## Calculation of electron affinity and mean nearest-neighbour distance for films that contain bismuth

The table lists the electron affinity and mean nearest-neighbour distance of 11 films that contain bismuth, as calculated with PBE in Quantum ESPRESSO.

| crystal | crystal structure | film | electron affinity (eV) | mean nearest-neighbour distance (Å) |
|---|---|---|---|---|
| Rb2KBi(0001) | – | 12 Å, K at the surface | 2.301 | 3.80 |
| Sr2AgAuBi2(11-20) | P-6m2 | 9.8 Å | 3.568 | 2.96 |
| CaZrBi2(11-20) | R-3m | 8.6 Å | 3.818 | 2.99 |
| NaBiSeS(100) | Pmn2_1 | 8.4 Å | 3.885 | 2.81 |
| GaInBi2(11-20) | P3m1 | 9.4 Å | 3.901 | 2.82 |
| LaBiS3(11-20) | P3m1 | 4.6 Å | 3.932 | 2.69 |
| Bi2Sb2Te3Se3(010) | Cm | 8.4 Å | 4.062 | 2.73 |
| BiS2(001) | C2/m | 4.4 Å | 4.120 | 2.41 |
| BiSb(010) | P2_1/m | 6.7 Å | 4.284 | 2.88 |
| In6BiSb3P2(11-20) | – | 7 Å, P at the surface | 4.371 | 2.75 |
| SrBiBrO2(100) | Cmcm | 11.7 Å | 4.451 | 2.42 |

For Rb2KBi(0001) a mean nearest-neighbour distance of 3.80 Å was obtained, the largest in the set, and for BiS2(001) one of 2.41 Å, the smallest. Where the electron affinity is larger, the mean nearest-neighbour distance is mostly smaller. One exception is given by BiSb(010), whose electron affinity (4.284 eV) is larger than that of LaBiS3(11-20) (3.932 eV) while its mean nearest-neighbour distance (2.88 Å) is larger than that of LaBiS3(11-20) (2.69 Å).